For 9 crystals that contain nitrogen, the formation energy and mean nearest-neighbour distance were calculated with PBEsol using VASP, and the results are given below.

| crystal | formation energy (eV/atom) | mean nearest-neighbour distance (Å) |
|---|---|---|
| Ta4Cr3WN8 (P-6m2) | -0.88 | 2.1187 |
| Al6AsP2N3 (P3m1) | -0.67 | 2.0463 |
| B3SbN4 (P-43m) | 0.21 | 1.7280 |
| SiGe3Sn2N8 (R-3m) | -0.21 | 1.9735 |
| Zr2HfTiN4 (Cccm) | -1.94 | 2.2011 |
| TiSiCN (P4/mmm) | -0.45 | 2.0719 |
| Hf2InN (P6_3/mmc) | -1.18 | 2.4343 |
| Zr4Al2CN (P312) | -0.99 | 2.4412 |
| CrFeN2 (P-4m2) | -0.43 | 1.8356 |

Crystals with a larger mean nearest-neighbour distance tend to have a lower formation energy. An exception to this tendency is Zr4Al2CN: its mean nearest-neighbour distance is larger than that of Zr2HfTiN4 (2.4412 Å against 2.2011 Å), yet its formation energy is higher (-0.99 eV/atom against -1.94 eV/atom). Among the listed crystals, the formation energy of B3SbN4 is highest and that of Zr2HfTiN4 is lowest, with 0.21 eV/atom and -1.94 eV/atom respectively.